Calculations with optB88-vdW in VASP supplied the band gaps shown here for 6 crystals of space group I4_1md. Before the calculations, each structure was relaxed with PBE. Values of mean atomic mass follow from the formula alone.

| crystal | band gap (eV) | mean atomic mass (u) |
|---|---|---|
| SnSiO4 | 2.19 | 35 |
| LaAlPb | 0.00 | 124 |
| LaAlGe | 0.00 | 80 |
| HfSiO4 | 3.24 | 45 |
| LaAlSi | 0.00 | 65 |
| SiGeO4 | 2.77 | 27 |

In general, a higher mean atomic mass goes with a smaller band gap in this table. Consider HfSiO4 and SnSiO4. Although the mean atomic mass of HfSiO4 is higher (45 u against 35 u), its band gap is larger: 3.24 eV against 2.19 eV. Averaged over the 3 crystals that contain lanthanum, the band gap is 0.00 eV. For the rest, it is 2.73 eV.